Band gaps of crystals of two elements

Using VASP 6.6.1, the band gaps were calculated at the DSH level for 11 crystals of two elements, and the values are summarised in the following table. All calculations were carried out on structures relaxed beforehand with HSE06+D3. The column for mean atomic mass requires no calculation, since it is fixed by the formula of each crystal.

```
crystal	structure	band gap (eV)	mean atomic mass (u)
CF4	C2/c	17.57	18
CO2	rutile	12.00	15
CS2	Cmce	5.98	25
RuO4	C2/c	5.71	33
BaO	rock salt	4.44	77
PbO	Pbcm	3.54	112
HgO	Pnma	3.19	108
HgS	Pnma	2.92	116
SiS2	CdI2 type	2.66	31
HgSe	Pnma	2.14	140
MoSe2	P6_3/mmc	1.41	85
```

Crystals with a higher mean atomic mass generally have a smaller band gap. The comparison of PbO with SiS2 runs counter to this trend. Although PbO has the higher mean atomic mass of the two (112 u against 31 u), its band gap is larger (3.54 eV against 2.66 eV).